**Calculated band gap and formation energy for crystals that contain aluminium**

For 13 crystals that contain aluminium, the table gives the band gap and formation energy as calculated with r2SCAN. The calculations were run in VASP.

| crystal | structure | band gap (eV) | formation energy (eV/atom) |
|---|---|---|---|
| Al5GaN6 | P4/mmm | 3.37 | -1.2896 |
| YAl5N6 | P2/m | 2.39 | -1.3939 |
| Y2Al3InN6 | C2/m | 1.91 | -1.2031 |
| AlAs | zinc blende | 1.80 | -0.6327 |
| Al3Sb2P | Cm | 1.01 | -0.3661 |
| Sr2AlBiO6 | Fm-3m | 0.66 | -2.5091 |
| AlGaIn2SbAs3 | Pmm2 | 0.56 | -0.3839 |
| AlIn5SbAs3N2 | P1 | 0.00 | -0.2042 |
| Al2Cu | P4/mmm | 0.00 | -0.0421 |
| AlCu | CsCl type | 0.00 | -0.1742 |
| Al2B3Sb5 | R3m | 0.00 | 0.2709 |
| AlGaFe2Co4 | P4/nmm | 0.00 | -0.3489 |
| Ti4Al3Mo | Cm | 0.00 | -0.2834 |

The lowest formation energy belongs to Sr2AlBiO6, at -2.5091 eV/atom. The highest belongs to Al2B3Sb5, at 0.2709 eV/atom. As a rule, a higher formation energy goes with a smaller band gap in this table, with some exceptions. Y2Al3InN6 and Sr2AlBiO6 go against this. The formation energy of Y2Al3InN6 is higher (-1.2031 eV/atom against -2.5091 eV/atom), but its band gap is larger than that of Sr2AlBiO6 (1.91 eV against 0.66 eV).